The density and mean nearest-neighbour distance of crystals of space group Amm2 as calculated

Calculations with r2SCAN in VASP supply the density and mean nearest-neighbour distance of 14 crystals of space group Amm2, and the table collects the results. Unlike the other columns, the mean atomic mass is not computed from the calculations. It is fixed by the formula alone.

```
crystal	density (g/cm³)	mean nearest-neighbour distance (Å)	mean atomic mass (u)
In12FeOs3	9.32	2.651	125.3
Cs3KTi2Ag4Te8	5.11	2.952	110.3
Al4SbAs3	3.86	2.486	56.8
Sr3HfTaNbO9	7.10	2.182	57.3
WMo	14.67	2.738	139.9
Ag2PtI3Br	6.64	2.687	124.5
TaNbW	14.73	2.793	152.6
Y2AlIn3N6	6.84	2.186	52.8
KScSn2O6	5.22	2.094	41.7
TaNbN2	11.76	2.199	75.5
Zn3Ag5	9.51	2.788	91.9
CsRbSr2Cl6	3.03	2.984	60.6
Ta3VO10	5.48	1.821	53.8
Sc6AlGa2InN10	5.22	2.149	34.6
```

The two ends of the table in mean nearest-neighbour distance are CsRbSr2Cl6, with 2.984 Å, and Ta3VO10, with 1.821 Å, the former having the largest mean nearest-neighbour distance and the latter the smallest mean nearest-neighbour distance. The table suggests that the mean nearest-neighbour distance follows the mean atomic mass in the same direction, so that a higher mean atomic mass generally goes along with a larger mean nearest-neighbour distance. Compare In12FeOs3 with CsRbSr2Cl6: In12FeOs3 has the higher mean atomic mass, 125.3 u against 60.6 u, while its mean nearest-neighbour distance of 2.651 Å is smaller than the 2.984 Å of CsRbSr2Cl6.